A survey of crystals of space group Cm that contain oxygen: computed minimum direct gap and mean nearest-neighbour distance

Calculations with the unnamed plane-wave code at the r2SCAN+D3(BJ) level supply the minimum direct gap and mean nearest-neighbour distance of the 7 crystals of space group Cm that contain oxygen assembled in the table.

| crystal | minimum direct gap (eV) | mean nearest-neighbour distance (Å) |
|---|---|---|
| NaZr2HO5 | 3.8 | 1.812 |
| NaHf2HO5 | 3.5 | 1.803 |
| NaTi2HO5 | 0.7 | 1.702 |
| WMoO4 | 1.6 | 2.017 |
| AlGaO3 | 4.2 | 1.817 |
| ScAlIn2O6 | 3.2 | 1.974 |
| Ga2SiGeO7 | 3.6 | 1.709 |

The largest minimum direct gap in the set belongs to AlGaO3 (4.2 eV), and the smallest to NaTi2HO5 (0.7 eV). No consistent connection between the minimum direct gap and the mean nearest-neighbour distance emerges from these data. In the sequence NaTi2HO5 0.7 eV, NaZr2HO5 3.8 eV, NaHf2HO5 3.5 eV, which differs only in one element taken from successive rows of a group, the minimum direct gap goes up at some steps and down at others.